**Table of elastic constant C12 and Debye temperature for crystals that contain tungsten**

The elastic constant C12 and Debye temperature of 8 crystals that contain tungsten are given below. These values come from calculations with MACE-MPA-0 in MACE.

| crystal | structure | C12 (GPa) | elastic Debye temperature (K) |
|---|---|---|---|
| HfW2Mo3C6 | P3m1 | 235.67 | 536 |
| WB2 | P6/mmm | 133.89 | 528 |
| TaW2N3 | P-62c | 369.51 | 492 |
| CoRu2W | P4/mmm | 210.97 | 467 |
| TaWSi2Ge2 | P4/mmm | 142.34 | 444 |
| WGeC2 | R3m | 102.60 | 390 |
| HfWSiC | R3m | 104.27 | 315 |
| WAs2 | P6_3/mmc | 43.06 | 235 |

There is a general trend between the elastic constant C12 and the Debye temperature. It is not strict, but a higher elastic constant C12 mostly means a higher Debye temperature. CoRu2W and WB2 run against this tendency. Although CoRu2W has the higher elastic constant C12 (210.97 GPa, compared with 133.89 GPa for WB2), its Debye temperature of 467 K is lower than the 528 K of WB2. The elastic constant C12 ranges from 43.06 GPa for WAs2 to 369.51 GPa for TaW2N3. So TaW2N3 has the highest value, and WAs2 has the lowest.